This record gives calculated lattice parameter b and electron mean free path at 300 K for 13 crystals of space group Cmmm that contain carbon. The calculations were run in the unnamed plane-wave code with PBEsol.

| crystal | b (Å) | electron mean free path at 300 K (nm) |
|---|---|---|
| ZrNb3C4 | 9.00 | 5 |
| Zr4CN3 | 9.17 | 7 |
| Zr3NbC4 | 9.21 | 8 |
| Ti4CN3 | 8.46 | 6 |
| V4C3 | 8.19 | 5 |
| Ta3NbC4 | 8.87 | 4 |
| Ti4C3O | 8.55 | 8 |
| Zr3TaC4 | 9.21 | 10 |
| Hf4CN3 | 9.06 | 8 |
| Hf4C3O | 9.16 | 11 |
| ZrHf3C4 | 9.24 | 23 |
| Zr4C3O | 9.27 | 10 |
| HfTiC | 7.64 | 6 |

As a rule, where the electron mean free path at 300 K was longer, the lattice parameter b was larger too. The trend did not hold for HfTiC compared with Ta3NbC4. Although HfTiC had the longer electron mean free path at 300 K (6 nm versus 4 nm), its lattice parameter b (7.64 Å) was smaller than that of Ta3NbC4 (8.87 Å). For Ti4C3O 8 nm, Zr4C3O 10 nm, Hf4C3O 11 nm, with one element moving down its group, each step gave a higher electron mean free path at 300 K.